### Crystals of space group P-42m that contain tin: volume per atom and density

This page lists the volume per atom and density of 6 crystals of space group P-42m that contain tin. I calculated all values with PET-OMAD-S in UPET.

```
crystal,volume per atom (Å³),density (g/cm³)
HfSn3O8,11.3,8.13
GeSnPb6,38.0,7.84
MgSn5As4,29.4,5.18
Si6SnC,18.5,3.35
Si14GeSn,20.9,2.90
Si6GeSn,21.9,3.41
```

I see no clear relation between density and volume per atom in this table. The density follows from two numbers: the mean atomic mass and the volume per atom. Dividing the first (in u) by the second (in Å³) and multiplying by 1.6605 gives g/cm³.